Elastic constant C33, formation energy and mean nearest-neighbour distance for a set of crystals of four elements

Here are 7 crystals of four elements with their elastic constant C33, formation energy and mean nearest-neighbour distance, all calculated with SevenNet-0 in SevenNet.

| crystal | structure | C33 (GPa) | formation energy (eV/atom) | mean nearest-neighbour distance (Å) |
|---|---|---|---|---|
| ZrSnPb2O6 | P4/mmm | 283 | −1.9146 | 2.238 |
| Cd6Te3SeS2 | P31m | 61 | −0.5336 | 2.668 |
| LaNbSn2O6 | R-3 | 90 | −2.2171 | 2.145 |
| HfZn2PbO6 | R3 | 193 | −1.8464 | 2.044 |
| Sc2GaInSe6 | R3 | 89 | −1.0153 | 2.656 |
| BaHfFe2Si2 | P4mm | 68 | −0.3980 | 2.543 |
| MgMn5Se3S3 | P3m1 | 82 | −0.5886 | 2.483 |

Of all the crystals here, ZrSnPb2O6 comes out with the highest elastic constant C33 (283 GPa), while Cd6Te3SeS2 has the lowest (61 GPa). The elastic constant C33 and the formation energy mostly run against each other. A higher elastic constant C33 usually comes with a lower formation energy. ZrSnPb2O6 and LaNbSn2O6 go against this: ZrSnPb2O6 has the higher elastic constant C33 (283 GPa against 90 GPa), yet its formation energy is higher, −1.9146 eV/atom against −2.2171 eV/atom. Compare LaNbSn2O6 and Sc2GaInSe6. Their elastic constant C33 is nearly equal, 90 GPa against 89 GPa, yet the formation energy is −2.2171 eV/atom for the one and −1.0153 eV/atom for the other.